Calculated gap between filled and empty levels and outward shift of the neighbours for sulfur vacancies

The table below lists the gap between filled and empty levels and outward shift of the neighbours of 14 sulfur vacancies, calculated with r2SCAN in VASP 6.6.1.

```
crystal     crystal structure                                     defect  gap between filled and empty levels (eV)  mean outward shift of neighbours (Å)
HfSiS                  P4/nmm                S vacancy, cell of 23 atoms                                       0.0                                 0.015
Na3TaS4                 P-43m                S vacancy, cell of 31 atoms                                       1.7                                 0.292
LiHS                   Pmc2_1  S vacancy (site 2 of 2), cell of 23 atoms                                       4.2                                -1.472
Mg2Cd2Te3S               Pmm2                S vacancy, cell of 31 atoms                                       1.7                                -0.217
ZnS                    P6_3mc  S vacancy (site 1 of 4), cell of 47 atoms                                       2.4                                -0.267
Pb5Se3S2                 C2/m                S vacancy, cell of 29 atoms                                       0.4                                -0.024
YTlS2                    R-3m                S vacancy, cell of 27 atoms                                       0.7                                 0.144
WTeS                        –         S vacancy, sheet, cell of 35 atoms                                       0.9                                -0.033
FeS2                     Pnnm                S vacancy, cell of 23 atoms                                       0.3                                -0.010
PdS2                        –         S vacancy, sheet, cell of 23 atoms                                       0.7                                -0.217
Pb6SeS5                  P2/m  S vacancy (site 3 of 3), cell of 23 atoms                                       0.2                                -0.066
MgPb2Se2S               P-3m1                S vacancy, cell of 23 atoms                                       0.8                                -0.080
Mg4CdS5                   R3m  S vacancy (site 4 of 5), cell of 29 atoms                                       2.8                                -0.256
Cd6SeS5                    Cm  S vacancy (site 4 of 5), cell of 23 atoms                                       1.7                                -0.187
```

- Of all entries, the S vacancy in Na3TaS4 had the largest outward shift of the neighbours (0.292 Å) and the S vacancy in LiHS the smallest (-1.472 Å).
- As a rule, where the outward shift of the neighbours was larger, the gap between filled and empty levels was smaller.
- The S vacancy in Na3TaS4 and the S vacancy in Pb6SeS5 went against this trend. The S vacancy in Na3TaS4 had the larger outward shift of the neighbours of the two (0.292 Å against -0.066 Å), yet its gap between filled and empty levels was larger: 1.7 eV against 0.2 eV.